Results for crystals that contain sulfur: band gap, volume per atom and Fermi velocity

The following values are calculated, not measured: band gap, volume per atom and Fermi velocity for 6 crystals that contain sulfur, obtained with PBE in SIESTA.

| crystal | band gap (eV) | volume per atom (Å³) | mean Fermi velocity (×10⁵ m/s) |
|---|---|---|---|
| AuSbS2 (R-3m) | 0.0 | 21.3 | 6.06 |
| Hg2TeS (R-3m) | 0.0 | 24.3 | 5.21 |
| Cu2SO (R-3m) | 0.0 | 12.0 | 4.73 |
| TiS (NiAs type) | 0.0 | 15.0 | 2.70 |
| MgCuSeS (Pmm2) | 0.0 | 22.8 | 2.67 |
| Ti2SeS (P-6m2) | 0.0 | 16.3 | 2.32 |

The volume per atom and the Fermi velocity vary largely independently of each other in these data. Of the crystals listed, Hg2TeS has the largest volume per atom, at 24.3 Å³, while Cu2SO has the smallest, at 12.0 Å³.